**Band gap, effective electron mass, lattice parameter c and mean nearest-neighbour distance of crystals of space group Cm that contain oxygen**

Table of band gap, effective electron mass, lattice parameter c and mean nearest-neighbour distance for 10 crystals of space group Cm that contain oxygen. The calculations were done in the unnamed plane-wave code with LDA.

| crystal | band gap (eV) | electron mass (mₑ) | c (Å) | mean nearest-neighbour distance (Å) |
|---|---|---|---|---|
| La3YO6 | 3.8 | 1.2 | 6.609 | 2.308 |
| La3LuO6 | 3.8 | 1.4 | 6.542 | 2.274 |
| La2YScO6 | 3.4 | 1.6 | 6.335 | 2.178 |
| Ti2SnPb3O9 | 2.2 | 1.2 | 6.842 | 2.014 |
| HfTi2Pb3O9 | 2.1 | 0.8 | 6.874 | 2.005 |
| ZrTi2Pb3O9 | 2.1 | 0.8 | 6.896 | 2.002 |
| ScAlGaInO6 | 2.6 | 0.4 | 5.873 | 1.895 |
| ScAlGa2O6 | 3.4 | 0.4 | 5.800 | 1.852 |
| ZnBe5O6 | 4.6 | 0.6 | 6.620 | 1.647 |
| Be5CdO6 | 2.5 | 0.6 | 7.614 | 1.639 |

The mean nearest-neighbour distance of La3YO6 is largest in the table at 2.308 Å, while that of Be5CdO6 is smallest at 1.639 Å. Effective electron mass and mean nearest-neighbour distance tend to go up together here: where the effective electron mass is larger, the mean nearest-neighbour distance is mostly larger as well. Compare La2YScO6 with La3YO6: effective electron mass is 1.6 mₑ and 1.2 mₑ, mean nearest-neighbour distance is 2.178 Å and 2.308 Å. So La2YScO6 has the larger effective electron mass but the smaller mean nearest-neighbour distance.